Density and volume per atom for a set of crystals that contain tantalum

The table below lists the density and volume per atom of 13 crystals that contain tantalum, as calculated with MACE-MPA-0 in MACE 0.3.16. Unlike the other columns, the mean atomic mass is obtained from the formula alone and was not calculated.

| crystal | structure | density (g/cm³) | mean atomic mass (u) | volume per atom (Å³) |
|---|---|---|---|---|
| TaReW | Amm2 | 18.7 | 184 | 16.29 |
| Ta2WN3 | R32 | 15.5 | 98 | 10.49 |
| Ta7Co6 | R-3m | 14.4 | 125 | 14.41 |
| TaIr2MoSi2 | Pmn2_1 | 13.8 | 120 | 14.37 |
| TiTa3 | Fm-3m | 13.7 | 148 | 17.89 |
| Ta3NbC2 | C2/m | 13.2 | 110 | 13.87 |
| TaPdGe | P-62m | 12.5 | 120 | 15.92 |
| TaNbCN | R3m | 11.2 | 75 | 11.16 |
| TaNbCN | Pmm2 | 11.0 | 75 | 11.35 |
| TaAs | zinc blende | 8.7 | 128 | 24.56 |
| TiTaVGe3 | Imm2 | 8.2 | 83 | 16.75 |
| KTaAlBiO6 | P4mm | 7.5 | 55 | 12.29 |
| TaVO5 | Cmcm | 4.4 | 45 | 16.86 |

Of the crystals listed, TaReW has the highest density (18.7 g/cm³), while TaVO5 has the lowest density (4.4 g/cm³). As a rule, though not without exceptions, the density is higher for those crystals whose mean atomic mass is higher. The trend does not hold for TaAs and Ta2WN3: although TaAs has the higher mean atomic mass of the two (128 u against 98 u), its density of 8.7 g/cm³ is lower than the 15.5 g/cm³ of Ta2WN3. It may be asked why TaAs is less dense than Ta2WN3 despite its heavier atoms. The answer lies in the volume per atom, which is 24.56 Å³ for TaAs and 10.49 Å³ for Ta2WN3. Density being mass per volume, the larger volume decides the comparison.